For 14 crystals of space group F222 that contain germanium I ran PBEsol calculations in GPAW. The table shows the resulting lattice parameter b and formation energy.

```
crystal     b (Å)  formation energy (eV/atom)
TiVSi2Ge2    8.24                      −0.468
TiSiGe       8.37                      −0.572
TiVGe4       8.42                      −0.388
TiNbSi2Ge2   8.43                      −0.559
HfTiSi2Ge2   8.52                      −0.549
ZrTiSi2Ge2   8.57                      −0.586
TiTaGe4      8.58                      −0.421
ScVGe4       8.58                      −0.381
HfSiGe       8.67                      −0.563
ScTaGe4      8.70                      −0.442
LuVGe4       8.71                      −0.303
ScNbGe4      8.72                      −0.504
ZrSiGe       8.72                      −0.649
LaVGe4       8.91                      −0.079
```

Of all the entries, LaVGe4 comes out with the largest lattice parameter b (8.91 Å), while the smallest lattice parameter b belongs to TiVSi2Ge2 (8.24 Å). As far as I can tell, the lattice parameter b doesn't follow the formation energy here, in either direction. Averaged over the 7 crystals that contain titanium, the lattice parameter b is 8.45 Å. For the rest it is 8.72 Å. Calculations of this kind don't tell you whether all of these crystals can actually be made, and some of them exist only on paper.